Calculated densities of states near the Fermi level for 12 crystals that contain nickel. Method vdW-DF-cx, program SIESTA 5.4.2. Relaxation was done separately, with PBEsol. The mean atomic mass column comes from the formula, not from the calculations.

```
crystal   structure  mean atomic mass (u)  DOS within 0.2 eV of the Fermi level (states/eV per atom)
Zn2NiPt        Pmmm                  96.1                                                      0.252
GaNi2Sb      Pmn2_1                  77.2                                                      0.320
Fe2NiRu2       I4mm                  74.5                                                      1.261
CdNi2Si    P6_3/mmc                  64.5                                                      0.485
ScGaNi2     Heusler                  58.0                                                      0.593
Fe2CoNi     Heusler                  57.3                                                      1.466
Fe2CoNi        R-3m                  57.3                                                      1.413
Ni2SiGe        P2_1                  54.5                                                      0.357
Ni2SiGe      Pmn2_1                  54.5                                                      0.289
CaNi2Si    P6_3/mmc                  46.4                                                      0.561
MgNi2Si    P6_3/mmc                  42.4                                                      0.533
TiNiSi4        R-3m                  36.5                                                      0.343
```

Range of density of states near the Fermi level: from 0.252 states/eV per atom for Zn2NiPt to 1.466 states/eV per atom for Fe2CoNi (Heusler). Checked mean atomic mass against density of states near the Fermi level: no clear connection in these data. Similar mean atomic mass, different density of states near the Fermi level: ScGaNi2 (58.0 u, 0.593 states/eV per atom) and Fe2CoNi (Heusler) (57.3 u, 1.466 states/eV per atom).